## Change in volume per atom and distance to the site's neighbours of point defects in crystals that contain indium

Below are the change in volume per atom and distance to the site's neighbours of 19 point defects in crystals that contain indium. All values come from PBE calculations run in SIESTA 5.4.2.

```
crystal     crystal structure                                           defect  change in volume (%)  mean distance to neighbours (Å)
AlIn2N3                    Cm                                         16.7% Si                 10.93                             2.49
Ga2In3As5               I-4m2                                           10% Te                  4.22                             2.92
GaIn3P4                  Amm2                                         12.5% Se                  3.96                             2.71
ScIn3N4                 Pm-3m                                            25% C                  2.12                             2.36
Sc4AlInN6                  Cm                                         12.5% Cd                  1.58                             2.37
In2SbP                  P-4m2                                         12.5% Sn                  1.55                             2.79
GaInSb2                   R3m                                         6.25% Te                  1.23                             2.97
GaIn2SbAs2               P3m1                                         12.5% Sn                  1.20                             2.73
InHF2                  P4/mmm                       Ti-doped, cell of 32 atoms                  1.18                             1.86
InSb                    I-4m2  6.25% Sn, +1% biaxial strain in the (001) plane                  0.65                             2.93
InN               zinc blende                       Sn-doped, cell of 32 atoms                  0.40                             2.14
BaAl2In2                 Imm2                                           10% Si                 −0.20                             2.80
AlInP2                   P3m1                                         11.1% Zn                 −0.27                             2.46
InAg3                   P-6m2                                          3.7% Au                 −0.30                             3.01
LuInAu2               Heusler                                         12.5% Sc                 −0.73                             2.94
In3SbAs2                 P3m1                        S-doped, cell of 24 atoms                 −1.21                             2.74
ZnIn2O4                spinel                                           25% Ge                 −2.01                             2.08
GaInAsN                  Pmm2    25% Si, −2% biaxial strain in the (100) plane                 −2.60                             2.43
InH2F                  P4/mmm                       Ga-doped, cell of 32 atoms                 −2.99                             1.76
```

AlIn2N3 with 16.7% Si has the largest change in volume per atom, 10.93 %, while Ga-doped InH2F has the smallest, −2.99 %. No clear connection between the distance to the site's neighbours and the change in volume per atom appears in these data. AlIn2N3 with 16.7% Si and AlInP2 with 11.1% Zn show that a similar distance to the site's neighbours need not mean a similar change in volume per atom. The distances to the site's neighbours are 2.49 Å and 2.46 Å, the changes in volume per atom 10.93 % and −0.27 %.